# Calculated mean nearest-neighbour distance, density and density of states near the Fermi level of crystals of space group C2/m

The table lists the mean nearest-neighbour distance, density and density of states near the Fermi level of 20 crystals of space group C2/m, calculated with r2SCAN in VASP 6.6.1.

```
crystal    mean nearest-neighbour distance (Å)  density (g/cm³)  DOS within 0.2 eV of the Fermi level (states/eV per atom)
Ta4NbMo                                   2.78             14.3                                                        1.0
Ta3Mo4                                    2.74             13.3                                                        0.5
WMo2                                      2.73             13.2                                                        0.5
Ta5Ag3                                    2.70             14.4                                                        0.8
Ti2Mo3                                    2.69              8.0                                                        1.0
Ag3BiSe4                                  2.68              7.6                                                        0.4
Ta2Br                                     2.68             12.6                                                        0.7
TiGa6W                                    2.65              9.0                                                        0.2
RhRu                                      2.64             12.4                                                        1.1
In2Ni3Sb2                                 2.56              8.5                                                        0.4
TaAsP                                     2.54              9.3                                                        0.1
Al3Cu3Ru4                                 2.51              8.7                                                        0.7
AlCuIr                                    2.50             11.9                                                        0.5
MnFe3                                     2.42              9.2                                                        1.7
FeCo2Se4                                  2.39              6.7                                                        0.5
TaNb3C4                                   2.23              9.4                                                        0.3
ZrVC2                                     2.18              6.3                                                        0.4
ZrTiW2C4                                  2.16             10.5                                                        0.3
Ti2Cr2C3                                  1.99              5.4                                                        0.7
Al2FeRuO6                                 1.88              4.2                                                        0.4
```

The largest mean nearest-neighbour distance in the table belongs to Ta4NbMo, at 2.78 Å, and the smallest to Al2FeRuO6, at 1.88 Å. Crystals with a higher density mostly have a larger mean nearest-neighbour distance as well. Compare AlCuIr and Ti2Mo3: the density is 11.9 g/cm³ for AlCuIr and 8.0 g/cm³ for Ti2Mo3, while the mean nearest-neighbour distance is 2.50 Å and 2.69 Å. So the crystal with the higher density here has the smaller mean nearest-neighbour distance.